Computed mean nearest-neighbour distance, effective electron mass and minimum direct gap for crystals of three elements

In a series of VASP calculations with LAK, the mean nearest-neighbour distance, effective electron mass and minimum direct gap were determined for 9 crystals of three elements, and the table summarizes the outcome.

```
crystal                mean nearest-neighbour distance (Å)  electron mass (mₑ)  minimum direct gap (eV)
TiAlAu (half-Heusler)                                2.650                0.86                     1.14
Zn2SeS (P3m1)                                        2.398                0.19                     2.33
CuBiF4 (R-3m)                                        2.318                0.90                     1.01
Li4IN (R-3m)                                         2.177                0.42                     2.53
BaTiO3 (P4mm)                                        2.112                0.72                     2.77
Ti2Bi2O7 (Fd-3m)                                     2.066                1.16                     3.22
GaAgO2 (R-3m)                                        2.050                0.34                     2.32
Li8HfO6 (R-3)                                        1.933                1.59                     6.54
GeCO4 (F-43m)                                        1.430                0.50                     4.02
```

Within the table, TiAlAu has the largest mean nearest-neighbour distance, at 2.650 Å, while GeCO4 has the smallest, at 1.430 Å. As a rule, though not without exceptions, the crystals with a larger mean nearest-neighbour distance are those with a smaller minimum direct gap. Not all crystals follow the trend, as Li4IN and GaAgO2 show. The mean nearest-neighbour distance is larger for Li4IN (2.177 Å versus 2.050 Å), but the minimum direct gap of Li4IN, 2.53 eV, is larger than that of GaAgO2, 2.32 eV.